# Worked example with crystals of two elements: densities of states near the Fermi level

In this example, VASP 6.6.1 and r2SCAN were used to calculate the densities of states near the Fermi level for 17 crystals of two elements, and the results are collected in the table below. One detail to keep in mind is that the crystal structures were relaxed with PBEsol before these calculations were made. Only the mean atomic mass is not calculated here. It is simply derived from the formula of each crystal.

<table>
<tr><th>crystal</th><th>DOS within 0.2 eV of the Fermi level (states/eV per atom)</th><th>mean atomic mass (u)</th></tr>
<tr><td>BaAl4 (I4/mmm)</td><td>0.24</td><td>49.1</td></tr>
<tr><td>InCu5 (P-6m2)</td><td>0.26</td><td>72.1</td></tr>
<tr><td>Hg7Pd (Pmm2)</td><td>0.31</td><td>188.8</td></tr>
<tr><td>TiGe2 (Fddd)</td><td>0.33</td><td>64.4</td></tr>
<tr><td>Al3Co (Cu3Au type)</td><td>0.33</td><td>35.0</td></tr>
<tr><td>PtGe2 (Pnnm)</td><td>0.33</td><td>113.4</td></tr>
<tr><td>Al5Co (P2/m)</td><td>0.35</td><td>32.3</td></tr>
<tr><td>WAs2 (C2/m)</td><td>0.35</td><td>111.2</td></tr>
<tr><td>Mn3P4 (Immm)</td><td>0.49</td><td>41.2</td></tr>
<tr><td>Ba2Si3 (Imm2)</td><td>0.51</td><td>71.8</td></tr>
<tr><td>HfNi2 (cubic Laves)</td><td>0.56</td><td>98.6</td></tr>
<tr><td>HfNi (Cmcm)</td><td>0.57</td><td>118.6</td></tr>
<tr><td>Cr2Mo5 (Fmmm)</td><td>0.66</td><td>83.4</td></tr>
<tr><td>Co7Ir (Fmmm)</td><td>0.77</td><td>75.6</td></tr>
<tr><td>RuMo (WC type)</td><td>0.85</td><td>98.5</td></tr>
<tr><td>Nb3In (Pm-3n)</td><td>1.37</td><td>98.4</td></tr>
<tr><td>TaV2 (cubic Laves)</td><td>1.49</td><td>94.3</td></tr>
</table>

Comparing density of states near the Fermi level and mean atomic mass in this table, no clear relation between the two appears. Looking down the column, TaV2 has the highest density of states near the Fermi level in the table (1.49 states/eV per atom), while BaAl4 has the lowest (0.24 states/eV per atom). Splitting the table into two groups helps. Those that contain aluminium, 3 crystals in all, average 0.31 states/eV per atom in density of states near the Fermi level, compared with 0.63 states/eV per atom for the rest.